**Point defects in crystals that contain oxygen compared by gap between filled and empty levels and defect formation energy**

The table below lists the gap between filled and empty levels and defect formation energy of 13 point defects in crystals that contain oxygen, all calculated with PBE in SIESTA.

| crystal | crystal structure | defect | gap between filled and empty levels (eV) | defect formation energy (eV) |
|---|---|---|---|---|
| ZrHf3O8 | I-42m | Zr-on-Hf antisite (site 1 of 2), cell of 24 atoms | 4.278 | 0.14 |
| Al3GaO6 | R-3 | O vacancy, cell of 39 atoms | 3.640 | 5.63 |
| MgZnO2 | P3m1 | O vacancy (next to 1 Mg and 3 Zn), cell of 35 atoms | 2.078 | 4.33 |
| Zn4S3O | P-43m | O vacancy, cell of 31 atoms | 2.059 | 4.34 |
| MgZn4O5 | R3m | O vacancy (site 4 of 5), cell of 29 atoms | 1.286 | 4.35 |
| ZrO2 | P4_2/nmc | Zr vacancy, cell of 23 atoms | 0.300 | 15.88 |
| TaNbO5 | P2_1/m | O vacancy (site 3 of 4), cell of 27 atoms | 0.179 | 5.66 |
| LiNbO3 | R-3 | Nb-on-Li antisite, cell of 40 atoms | 0.028 | 2.81 |
| PdO | P4_2/mmc | Pd interstitial, cell of 33 atoms | 0.000 | 3.21 |
| ZnCdO2 | P3m1 | Zn interstitial, cell of 37 atoms | 0.000 | 1.19 |
| ScGa3O6 | P-3m1 | Ga interstitial, cell of 31 atoms | 0.000 | 3.87 |
| La5YO9 | P3m1 | La vacancy (site 5 of 5), cell of 44 atoms | 0.000 | 12.08 |
| GaBO3 | R-3c | Li interstitial, cell of 41 atoms | 0.000 | 1.70 |

Of all the crystals listed, the Zr vacancy in ZrO2 has the highest defect formation energy and the Zr-on-Hf antisite in ZrHf3O8 the lowest defect formation energy: 15.88 eV and 0.14 eV, respectively. In this set, knowing the gap between filled and empty levels doesn't tell you much about the defect formation energy. Defect energies are for neutral defects, with atoms exchanged with the pure elements.